### Films with (100) faces compared by surface energy, mean nearest-neighbour distance and ionisation energy

For this comparison I took 13 films with (100) faces and calculated their surface energy, mean nearest-neighbour distance and ionisation energy with PBE, using GPAW 26.7.0.

```
crystal         crystal structure    film  surface energy (J/m²)  mean nearest-neighbour distance (Å)  ionisation energy (eV)
GeTe(100)                    Pnma  18.0 Å                   0.09                               2.7887                    4.31
LiBeP(100)                 P4/nmm   5.4 Å                   0.79                               2.2762                    4.50
PdRuGe2(100)                 P2_1   4.9 Å                   0.90                               2.5000                    4.63
In2AsP(100)                Pmn2_1   6.4 Å                   0.55                               2.5869                    5.07
GaTlTeSe(100)              P4/mbm  12.7 Å                   0.12                               2.7230                    5.44
GaAlAs2(100)               Pmn2_1   4.1 Å                   0.48                               2.4291                    5.62
Al2GaP3(100)                I-4m2   7.7 Å                   0.84                               2.3580                    5.66
KLaTi2O6(100)               I-42m  11.1 Å                   0.74                               2.0080                    5.95
Sr2TiSnO6(100)               I4/m   8.5 Å                   0.97                               2.0546                    6.10
SiO2(100)                  C222_1  13.1 Å                   1.72                               1.6027                    6.53
SiGeO4(100)                  P2_1  13.2 Å                   1.47                               1.6431                    6.76
ZrHfO4(100)                  Cmmm   6.9 Å                   0.73                               2.0041                    7.31
CaTa2O6(100)             P4_2/mnm   4.9 Å                   0.73                               1.9232                    7.73
```

- The mean nearest-neighbour distance and the surface energy largely move against each other: the larger the one, the lower the other, as a rule.
- The rule does not hold for PdRuGe2(100) compared with ZrHfO4(100). Its mean nearest-neighbour distance is larger (2.5000 Å versus 2.0041 Å), but its surface energy is higher (0.90 J/m² versus 0.73 J/m²).
- Likewise, Al2GaP3(100) has a larger mean nearest-neighbour distance than CaTa2O6(100) (2.3580 Å and 1.9232 Å), while the surface energy of Al2GaP3(100), 0.84 J/m², is higher than the 0.73 J/m² of CaTa2O6(100).
- The 6 crystals that contain oxygen average 1.06 J/m² in surface energy. The remaining ones average 0.54 J/m².